Listed are 17 crystals that contain boron with their density of states near the Fermi level and volume per atom, all calculated with rVV10 as implemented in VASP.

```json
[
  {"crystal": "BN (WC type)", "DOS within 0.2 eV of the Fermi level (states/eV per atom)": 0.23, "volume per atom (Å³)": 6.1},
  {"crystal": "FeCoNi2B2 (Fmm2)", "DOS within 0.2 eV of the Fermi level (states/eV per atom)": 0.96, "volume per atom (Å³)": 8.9},
  {"crystal": "MnCoNi2B2 (Fmm2)", "DOS within 0.2 eV of the Fermi level (states/eV per atom)": 0.87, "volume per atom (Å³)": 9.0},
  {"crystal": "CoNi2PtB2 (Fmm2)", "DOS within 0.2 eV of the Fermi level (states/eV per atom)": 0.66, "volume per atom (Å³)": 9.9},
  {"crystal": "LiHgB2C2 (P-3m1)", "DOS within 0.2 eV of the Fermi level (states/eV per atom)": 0.24, "volume per atom (Å³)": 10.9},
  {"crystal": "BaCaRuBO6 (F-43m)", "DOS within 0.2 eV of the Fermi level (states/eV per atom)": 0.35, "volume per atom (Å³)": 11.0},
  {"crystal": "B2AsN (C2/m)", "DOS within 0.2 eV of the Fermi level (states/eV per atom)": 0.15, "volume per atom (Å³)": 11.3},
  {"crystal": "NaHgB2C2 (P-3m1)", "DOS within 0.2 eV of the Fermi level (states/eV per atom)": 0.27, "volume per atom (Å³)": 11.8},
  {"crystal": "B2AsN (P-3m1)", "DOS within 0.2 eV of the Fermi level (states/eV per atom)": 0.10, "volume per atom (Å³)": 11.9},
  {"crystal": "AlBCS (P3m1)", "DOS within 0.2 eV of the Fermi level (states/eV per atom)": 0.29, "volume per atom (Å³)": 12.2},
  {"crystal": "AlBSeC (P3m1)", "DOS within 0.2 eV of the Fermi level (states/eV per atom)": 0.29, "volume per atom (Å³)": 12.8},
  {"crystal": "B2SbN (P-3m1)", "DOS within 0.2 eV of the Fermi level (states/eV per atom)": 0.23, "volume per atom (Å³)": 13.3},
  {"crystal": "InHgB2C2 (P-3m1)", "DOS within 0.2 eV of the Fermi level (states/eV per atom)": 0.34, "volume per atom (Å³)": 13.3},
  {"crystal": "AlBP2 (P3m1)", "DOS within 0.2 eV of the Fermi level (states/eV per atom)": 0.30, "volume per atom (Å³)": 15.4},
  {"crystal": "AlBTeC (P3m1)", "DOS within 0.2 eV of the Fermi level (states/eV per atom)": 0.28, "volume per atom (Å³)": 15.9},
  {"crystal": "AlBAs2 (P3m1)", "DOS within 0.2 eV of the Fermi level (states/eV per atom)": 0.32, "volume per atom (Å³)": 18.1},
  {"crystal": "AlBAs2 (P-3m1)", "DOS within 0.2 eV of the Fermi level (states/eV per atom)": 0.38, "volume per atom (Å³)": 18.9}
]
```

Sorting by volume per atom does not bring the densities of states near the Fermi level into any clear order. For the 6 crystals that contain aluminium, the mean volume per atom comes to 15.6 Å³, while the other crystals give 10.7 Å³.